## Calculated net spin moments per atom for crystals that contain cobalt

For 9 crystals that contain cobalt, the table gives the net spin moments per atom as calculated in SIESTA at the LDA level. The geometries used here come from earlier relaxations with PBE. The mean atomic mass was obtained from the formula and is not an output of the runs.

```json
[
  {"crystal": "Co3O4 (Fd-3m)", "net moment per atom (μB)": 0.0, "mean atomic mass (u)": 34.40},
  {"crystal": "Fe2Co2Pd3 (I4mm)", "net moment per atom (μB)": 1.4, "mean atomic mass (u)": 78.40},
  {"crystal": "Ta4Al7Co (Imm2)", "net moment per atom (μB)": 0.0, "mean atomic mass (u)": 80.97},
  {"crystal": "MnFe4Co2 (Fmm2)", "net moment per atom (μB)": 2.0, "mean atomic mass (u)": 56.60},
  {"crystal": "Al2CoPt (P4/mmm)", "net moment per atom (μB)": 0.2, "mean atomic mass (u)": 76.99},
  {"crystal": "CoNiCu (Fmm2)", "net moment per atom (μB)": 0.7, "mean atomic mass (u)": 60.39},
  {"crystal": "CoSnO3 (R-3)", "net moment per atom (μB)": 0.6, "mean atomic mass (u)": 45.13},
  {"crystal": "HfAl3Co4 (Im-3m)", "net moment per atom (μB)": 0.0, "mean atomic mass (u)": 61.90},
  {"crystal": "Co6SiGe (P4/mmm)", "net moment per atom (μB)": 0.4, "mean atomic mass (u)": 56.79}
]
```

Fe2Co2Pd3 and Al2CoPt have nearly the same mean atomic mass, 78.40 u and 76.99 u, but clearly different net spin moments per atom: 1.4 μB and 0.2 μB. Sorting the rows by mean atomic mass leaves the net spin moment per atom without any recognisable pattern.